The mean nearest-neighbour distance, shear modulus and bulk modulus of crystals that contain silicon compared

The table below lists the mean nearest-neighbour distance, shear modulus and bulk modulus of 16 crystals that contain silicon, all calculated with MACE-MPA-0 in MACE 0.3.16.

```
crystal              mean nearest-neighbour distance (Å)  shear modulus (GPa)  bulk modulus (GPa)
ZrSi2GeO8 (Cmm2)                                   1.832                  139                 224
TiSiSn2O8 (C2/m)                                   1.893                  110                 202
Zr2TiSiO8 (C2/m)                                   1.896                  105                 212
Si3Ge3SnC (Amm2)                                   2.187                   26                  68
Zr4Hf4SiCN6 (P2/m)                                 2.288                  114                 225
NiPdRu2Si4 (Pm)                                    2.399                   87                 172
Si9Pb (I-4m2)                                      2.403                   33                  73
Si9GeSn2 (P31m)                                    2.418                   38                  76
Pd2SiGe (Pmc2_1)                                   2.482                   50                 123
ZrFe6SiGe5 (P-6m2)                                 2.483                   89                 149
Hf4Ni4Si3Ge (P-43m)                                2.498                   76                 159
Mo10Si3Ge3 (Fmm2)                                  2.525                   97                 240
SiSn (Imm2)                                        2.545                   18                  56
HfTaSiGe (Pm)                                      2.568                   80                 150
HfPtSi2 (Pmn2_1)                                   2.585                   36                 156
Ti3Ta2WSi2 (Pm)                                    2.614                   48                 155
```

If we order the crystals by shear modulus, the bulk modulus mostly increases along the list, so a higher shear modulus tends to come with a higher bulk modulus. Pd2SiGe and HfPtSi2 go against this tendency. Pd2SiGe has the higher shear modulus (50 GPa against 36 GPa), yet its bulk modulus is lower: 123 GPa against 156 GPa. The shear modulus ranges from 18 GPa for SiSn up to 139 GPa for ZrSi2GeO8.

Calculations of this kind do not show whether all of these crystals can actually be made, and some of them exist only on paper.